In this section I turn to 12 films that contain mercury. Their band gap and electron affinity, as listed below, come from calculations with r2SCAN that I carried out in VASP. Before these calculations, I relaxed the structures with a different method, PBEsol.

| crystal | crystal structure | film | band gap (eV) | electron affinity (eV) |
|---|---|---|---|---|
| Zn5Cd3Hg2O10(11-20) | – | 8 Å, Hg at the surface | 1.392 | 4.9 |
| Hg2SeS(11-20) | P3m1 | 8.5 Å | 1.150 | 4.6 |
| Zn3Hg3Se4S2(100) | – | 11 Å, S at the surface | 1.308 | 4.6 |
| ZnHgSe2(100) | – | 11 Å, Se at the surface | 1.224 | 4.5 |
| Cd2HgSe2S(100) | Imm2 | 8.5 Å | 1.444 | 4.4 |
| ZnCdHgSe3(11-20) | P3m1 | 10.5 Å | 1.352 | 4.4 |
| Hg2TeSe(110) | – | 9 Å, Te at the surface | 0.720 | 4.3 |
| Zn3CdHgS5(11-20) | R3m | 7.8 Å | 2.076 | 4.1 |
| CdHgTeS(11-20) | P3m1 | 8.7 Å | 1.592 | 4.0 |
| Zn3CdHgSe5(100) | Imm2 | 4.1 Å | 2.062 | 3.6 |
| Zn2CdHgS4(010) | Cm | 3.9 Å | 2.784 | 3.6 |
| Zn3Hg2Te5(100) | I-4m2 | 4.4 Å | 1.785 | 3.4 |

On the whole, crystals with a larger band gap have a smaller electron affinity, although there are exceptions. A counterexample: Zn5Cd3Hg2O10(11-20) (band gap 1.392 eV, electron affinity 4.9 eV) and Hg2TeSe(110) (band gap 0.720 eV, electron affinity 4.3 eV). The band gap of Zn5Cd3Hg2O10(11-20) is larger, yet its electron affinity is larger. The 7 crystals that contain selenium have a mean band gap of 1.323 eV, the others one of 1.926 eV. Of the crystals in the table, Zn2CdHgS4(010) has the largest band gap, 2.784 eV, and Hg2TeSe(110) the smallest, 0.720 eV.